This section records the elastic constant C44, volume per atom, maximum zone-centre phonon frequency without LO shift and density calculated for 13 crystals that contain oxygen. All values came from PET-MAD-S 1.6 calculations carried out in UPET.

```
crystal	structure	C44 (GPa)	volume per atom (Å³)	max. phonon at Γ, no LO shift (cm⁻¹)	density (g/cm³)
SiO2	rutile	256.08	7.79	932	4.267
WMoO4	P-42_1m	125.48	11.13	817	8.550
SrTiO3	cubic perovskite	113.65	11.92	522	5.114
GaInO3	P6_3/mmc	103.64	11.49	673	6.720
SnO2	rutile	98.69	12.08	760	6.904
Sc2O3	R-3c	93.17	11.66	646	3.928
Li2WGeO6	P4/m	89.54	10.06	887	6.050
SrHfO3	cubic perovskite	85.32	13.94	588	7.482
HfPbO3	cubic perovskite	70.71	14.08	573	10.228
WO3	P4/nmm	53.32	13.89	1023	6.929
SrHfMoO6	F-43m	39.90	13.88	936	6.090
TiSiO4	F-43m	34.52	20.41	1055	1.898
GaInAg2O4	P-3m1	9.42	13.33	657	7.229
```

No crystal in the table exceeded SiO2 in elastic constant C44 (256.08 GPa), and none fell below GaInAg2O4 (9.42 GPa). The table showed a tendency for the volume per atom to be smaller in crystals where the elastic constant C44 was higher. This tendency did not hold for SrTiO3 and Li2WGeO6. Although SrTiO3 had the higher elastic constant C44 (113.65 GPa against 89.54 GPa), its volume per atom of 11.92 Å³ was larger than the 10.06 Å³ of Li2WGeO6. The tendency was likewise broken by HfPbO3 relative to GaInAg2O4. With 70.71 GPa, the elastic constant C44 of HfPbO3 was higher than the 9.42 GPa of GaInAg2O4, whereas the volume per atom of HfPbO3 was larger, at 14.08 Å³ compared with 13.33 Å³.

It should be kept in mind that calculations of this kind did not establish that each crystal could be prepared, and some existed only in theory.